Crystals that contain aluminium: elastic constant C12, elastic constant C11 and Debye temperature

The table below gives the elastic constant C12, elastic constant C11 and Debye temperature of 6 crystals that contain aluminium, calculated with MACE-MPA-0 in MACE.

| crystal | structure | C12 (GPa) | C11 (GPa) | elastic Debye temperature (K) |
|---|---|---|---|---|
| La2LuAlO6 | R3 | 123.17 | 232.89 | 377.88 |
| AlGa3Au4O8 | P-3m1 | 88.45 | 202.36 | 339.65 |
| AlIn4As3P2 | R3m | 46.77 | 104.06 | 254.88 |
| MnAlFeNi | F-43m | 135.91 | 199.66 | 490.19 |
| Al2Co2Cu | P3m1 | 112.79 | 195.68 | 404.53 |
| AlGa2As3 | I-4m2 | 29.77 | 126.15 | 315.02 |

The Debye temperature ranges from 254.88 K for AlIn4As3P2 up to 490.19 K for MnAlFeNi. Crystals with a higher elastic constant C12 tend, on the whole, to have a higher Debye temperature as well. An exception is La2LuAlO6 compared with Al2Co2Cu: although the elastic constant C12 of La2LuAlO6 is higher (123.17 GPa against 112.79 GPa), its Debye temperature is lower (377.88 K against 404.53 K).

Calculations of this sort leave open whether each of these crystals can be made. Some have so far existed only on paper.